### Bulk modulus, lattice parameter a and Young's modulus of crystals of space group R3 that contain oxygen

For 9 crystals of space group R3 that contain oxygen, the bulk modulus, lattice parameter a and Young's modulus were calculated with SevenNet-l3i5 in SevenNet, and the results are collected below.

```
crystal    bulk modulus (GPa)   a (Å)  Young's modulus (GPa)
AlGa3O6                205.15  4.9954                 245.64
TiZn2GeO6              178.19  5.1175                 204.11
HfZn2GeO6              189.91  5.2041                 215.82
ZrZn2GeO6              177.57  5.2279                 198.55
Li2PbTeO6               98.24  5.2960                 150.60
YTi3O6                 168.84  5.3189                 125.06
LaLuAl2O6              163.89  5.3334                 240.64
ZnCdSn2O6              129.87  5.4773                 101.47
TiIn3O6                130.86  5.5102                 126.35
```

The largest lattice parameter a belongs to TiIn3O6 (5.5102 Å) and the smallest to AlGa3O6 (4.9954 Å). The lattice parameter a and the bulk modulus largely run against each other: a larger lattice parameter a usually comes with a lower bulk modulus. One exception is LaLuAl2O6, which has a larger lattice parameter a than Li2PbTeO6 (5.3334 Å against 5.2960 Å) but a higher bulk modulus (163.89 GPa against 98.24 GPa). In TiZn2GeO6 5.1175 Å, ZrZn2GeO6 5.2279 Å, HfZn2GeO6 5.2041 Å, the steps down the group do not move the lattice parameter a consistently one way.